Change in volume per atom and distance to the site's neighbours computed for point defects in crystals that contain aluminium

This section treats 11 point defects in crystals that contain aluminium. The table gives their change in volume per atom and distance to the site's neighbours, each computed with r2SCAN in GPAW.

| crystal | crystal structure | defect | change in volume (%) | mean distance to neighbours (Å) |
|---|---|---|---|---|
| YAlGa4N6 | P3m1 | 16.7% C | 1.882 | 2.04 |
| AlGa2Sb3 | P3m1 | 25% Zn | -0.829 | 2.63 |
| MgAlInO4 | Imma | Hg-doped, cell of 28 atoms | 1.267 | 2.25 |
| AlAs | zinc blende | C-doped, cell of 32 atoms | -3.989 | 2.00 |
| AlNi | CsCl type | 12.5% Ga | 0.259 | 2.49 |
| AlP | zinc blende | S-doped, cell of 54 atoms | -0.347 | 2.44 |
| AlIn3SbAsP2 | Pm | 8.33% Zn | -1.934 | 2.49 |
| Hf4Al3 | P6/mmm | 25% Y, +3% biaxial strain in the (0001) plane | 2.206 | 2.74 |
| AlInSbAs | P3m1 | 25% Te | 4.228 | 2.89 |
| Na2LiAlH6 | Fm-3m | Pb-doped, cell of 40 atoms | 13.654 | 2.14 |
| AlInCu | Ima2 | 25% Zn | -0.214 | 2.77 |

Across the table, the distance to the site's neighbours and the change in volume per atom vary without a recognizable pattern. Pb-doped Na2LiAlH6 shows the largest change in volume per atom in the table (13.654 %), while C-doped AlAs shows the smallest (-3.989 %).